The table lists 7 crystals that contain tellurium with their volume per atom, band gap and density. All values were calculated with PBE in Quantum ESPRESSO.

```
crystal             volume per atom (Å³)  band gap (eV)  density (g/cm³)
GaInTe2 (I222)                     31.24          0.000             5.84
ZnCu2SiTe4 (I-42m)                 27.45          0.149             5.53
GeSb2Te4 (I-4m2)                   32.39          0.000             6.05
PbBi2Te4 (I-4m2)                   37.12          0.000             7.26
Cd7Te6Se (R-3m)                    28.02          0.000             6.91
Cd3TeS2 (I-4m2)                    29.28          0.467             5.00
NiTe (NiAs type)                   18.79          0.000             8.23
```

The density reaches its maximum for NiTe and its minimum for Cd3TeS2. The two values are 8.23 g/cm³ and 5.00 g/cm³. On the whole, the density is lower where the band gap is larger. This is a tendency, not a law. It is usual for PBE to give slightly larger volumes than measured, and thus slightly lower densities.